Listed below are 15 crystals that contain oxygen with their minimum direct gaps, as obtained from SCAN calculations in VASP 6.6.1. The calculations used structures previously relaxed with r2SCAN. Unlike the other quantities, the mean atomic mass requires no calculation beyond the formula.

\begin{tabular}{lrrr}
\hline
crystal & structure & mean atomic mass (u) & minimum direct gap (eV) \\
\hline
CaSO4 & Cmcm & 22.69 & 7.326 \\
Li2SO4 & P2\_1/c & 15.71 & 6.827 \\
Al2SiO5 & Cmcm & 20.26 & 6.516 \\
SiO2 & I4/mmm & 20.03 & 6.011 \\
Si2N2O & Cmc2\_1 & 20.04 & 5.564 \\
Sr2ZrO4 & I4/mmm & 47.21 & 3.867 \\
LiGaO2 & Pna2\_1 & 27.17 & 3.792 \\
MgTaNbO6 & P-42\_1m & 43.79 & 2.814 \\
BaCaTi2O6 & Amm2 & 36.91 & 2.756 \\
Ba2PbO4 & Pbam & 77.98 & 1.938 \\
Ag2SO4 & Fddd & 44.54 & 1.801 \\
Ba2SO & Pmma & 80.68 & 1.727 \\
MgZnCd2O4 & Cmc2\_1 & 47.31 & 0.947 \\
ZnCu2O4 & I4\_1/a & 36.64 & 0.880 \\
W3MoO12 & I4mm & 52.47 & 0.600 \\
\hline
\end{tabular}

Crystals with a higher mean atomic mass tend to have a smaller minimum direct gap. The tendency does not hold in every case. Compare Sr2ZrO4 and ZnCu2O4: the former has the higher mean atomic mass (47.21 u against 36.64 u), but its minimum direct gap is larger (3.867 eV against 0.880 eV). Although Sr2ZrO4 and MgZnCd2O4 are close in mean atomic mass, at 47.21 u and 47.31 u, they differ clearly in minimum direct gap, at 3.867 eV and 0.947 eV.

Some of these crystals exist only on paper, and calculations of this kind do not show which of them can be made.